### Crystals that contain silver: mean nearest-neighbour distance and maximum zone-centre phonon frequency without LO shift

The mean nearest-neighbour distance and maximum zone-centre phonon frequency without LO shift of 14 crystals that contain silver follow. They were calculated with MACE 0.3.16, using MACE-MPA-0. Unlike the other columns, the mean atomic mass follows from the formula.

```
crystal     structure  mean atomic mass (u)  mean nearest-neighbour distance (Å)  max. phonon at Γ, no LO shift (cm⁻¹)
AlAg            Fd-3m                 67.43                                2.817                                 216.6
Ag2PtSn         F-43m                132.38                                2.874                                 134.4
CaAg2O2      I4_1/amd                 57.56                                2.145                                 543.9
GaAgAsCl   I2_12_12_1                 71.99                                2.451                                 259.5
TaAlAgRu        F-43m                104.22                                2.739                                 235.3
AlCo2Ag         P-6m2                 63.18                                2.529                                 285.6
Zn4Ni3Ag         Cmmm                 68.18                                2.555                                 213.3
LiAg7O4          R-3m                 68.84                                2.032                                 681.6
Ag3Pt3Si2        Pmmm                120.63                                2.698                                 200.8
InNi2Ag         F-43m                 85.02                                2.694                                 179.8
NbCuAg2O4       P-6m2                 54.52                                2.074                                 680.6
AgRu          WC type                104.47                                2.744                                 161.4
Ag2Pb          P6/mmm                140.98                                2.971                                 121.6
FeAgAs         P4/nmm                 79.55                                2.452                                 223.5
```

In most cases a larger mean nearest-neighbour distance goes with a lower maximum zone-centre phonon frequency without LO shift. This is a tendency, not a law. An exception: AlAg has a larger mean nearest-neighbour distance than InNi2Ag (2.817 Å against 2.694 Å). Its maximum zone-centre phonon frequency without LO shift is higher all the same (216.6 cm⁻¹ against 179.8 cm⁻¹).